## Net spin moment per atom and work function of films with (110) faces

For 9 films with (110) faces, net spin moment per atom and work function were calculated with PBE, using SIESTA. The results are tabulated below. Geometry came from a prior PBEsol relaxation.

| crystal | crystal structure | film | net moment per atom (μB) | work function (eV) |
|---|---|---|---|---|
| MnAl2Co(110) | P4/mmm | 7.9 Å | 0.7 | 4.5 |
| FeCo(110) | CsCl type | 9.9 Å | 2.2 | 4.7 |
| FeRu2Sn(110) | Heusler | 6.5 Å | 0.9 | 4.4 |
| TiCo2Sn(110) | Heusler | 4.2 Å | 0.0 | 3.9 |
| MnCo2Si(110) | Heusler | 7.9 Å | 1.1 | 4.6 |
| FeCo2Ge(110) | Heusler | 8.0 Å | 1.3 | 4.5 |
| VNiP(110) | half-Heusler | 3.8 Å | 0.7 | 3.9 |
| Fe3Ni2(110) | C2/m | 7.5 Å | 1.9 | 4.0 |
| Fe(110) | bcc | 13.8 Å | 2.3 | 4.6 |

Crystals with a larger work function mostly have a larger net spin moment per atom as well. MnAl2Co(110) and Fe3Ni2(110) go against this tendency. MnAl2Co(110) has the larger work function (4.5 eV against 4.0 eV), yet its net spin moment per atom is smaller: 0.7 μB against 1.9 μB. Of all entries, Fe(110) shows the largest net spin moment per atom (2.3 μB) and TiCo2Sn(110) the smallest (0.0 μB).